Calculated estimated Vickers hardness, longitudinal speed of sound and Poisson's ratio for crystals of space group Cm

In this exercise we look at 18 crystals of space group Cm. For each one, the estimated Vickers hardness, longitudinal speed of sound and Poisson's ratio were calculated with PET-OMat-S+D3(BJ), using UPET 0.3.1.

| crystal | estimated Vickers hardness (GPa) | longitudinal speed of sound (km/s) | Poisson's ratio |
|---|---|---|---|
| Al2In4SbAs5 | 3.89 | 4.2 | 0.30 |
| Al2GaInSbAsP2 | 4.17 | 4.8 | 0.31 |
| AlGa2AsP2 | 6.88 | 5.9 | 0.26 |
| Al2In4As3P3 | 4.72 | 4.8 | 0.29 |
| Ga3BSbAs3 | 5.66 | 4.7 | 0.27 |
| AlGa3In2N6 | 12.83 | 6.7 | 0.27 |
| Al5Ga3Sb2As6 | 5.54 | 5.1 | 0.26 |
| In4BSb3As2 | 3.80 | 3.9 | 0.30 |
| AlGa3InAsP4 | 6.45 | 5.6 | 0.26 |
| Si7SnC8 | 24.73 | 10.4 | 0.18 |
| Al3In3As2P4 | 5.33 | 5.4 | 0.29 |
| AlGaInN3 | 13.04 | 7.0 | 0.27 |
| Al2In3SbP4 | 4.70 | 5.0 | 0.29 |
| In2AsP | 4.22 | 4.3 | 0.29 |
| AlGaInAs3 | 4.87 | 4.7 | 0.28 |
| Al2Ga2InN5 | 14.81 | 7.5 | 0.26 |
| Al2AsP | 6.41 | 6.7 | 0.28 |
| AlGa2As3 | 6.03 | 5.1 | 0.26 |

Comparing the columns, crystals with a higher longitudinal speed of sound mostly have a higher estimated Vickers hardness as well. A departure from this is found for Al2In3SbP4 and Ga3BSbAs3. Although the longitudinal speed of sound of Al2In3SbP4 is higher (5.0 km/s versus 4.7 km/s), its estimated Vickers hardness is lower (4.70 GPa versus 5.66 GPa). A further exception is found with Al2GaInSbAsP2 and AlGaInAs3. Of the two, Al2GaInSbAsP2 has the higher longitudinal speed of sound, 4.8 km/s compared with 4.7 km/s for AlGaInAs3, but its estimated Vickers hardness is lower, at 4.17 GPa against 4.87 GPa. Reading down the estimated Vickers hardness column, Si7SnC8 has the highest value at 24.73 GPa, and In4BSb3As2 has the lowest at 3.80 GPa. Splitting the table helps here. The 13 crystals that contain arsenic average 5.23 GPa in estimated Vickers hardness, while the rest average 14.02 GPa.